### Point defects in crystals that contain oxygen, computed distance to the site's neighbours and change in volume per atom

For 10 point defects in crystals that contain oxygen, distance to the site's neighbours and change in volume per atom were calculated with MACE-MPA-0+D3(BJ), using MACE. The results are tabulated below.

| crystal | crystal structure | defect | mean distance to neighbours (Å) | change in volume (%) |
|---|---|---|---|---|
| BaTiO3 | Amm2 | 8.33% Zr | 2.11 | 1.23 |
| ZnBe3SeO3 | Pm | Cu-doped, cell of 32 atoms | 2.15 | -0.02 |
| SiO2 | P3_221 | 4.17% Li | 1.88 | 1.22 |
| Mg2CdO3 | C2/m | 5.56% P | 2.38 | 4.42 |
| Mg2Zn3O5 | R3m | 11.1% Ga | 1.89 | 0.44 |
| VAsO5 | Pmn2_1 | Mo-doped, cell of 28 atoms | 1.92 | -0.45 |
| Bi2SiO5 | Cmc2_1 | Sb-doped, cell of 32 atoms | 2.35 | -0.51 |
| In2Ge2O7 | C2/m | 16.7% Si | 1.65 | -1.71 |
| CaMgO2 | R-3m | Li-doped, cell of 28 atoms | 2.31 | -1.30 |
| NaFeO2 | P4_12_12 | Mn-doped, cell of 32 atoms | 1.96 | 0.19 |

Of all entries, Mg2CdO3 with 5.56% P shows the largest change in volume per atom (4.42 %) and In2Ge2O7 with 16.7% Si the smallest (-1.71 %). Within these crystals, change in volume per atom says little about distance to the site's neighbours.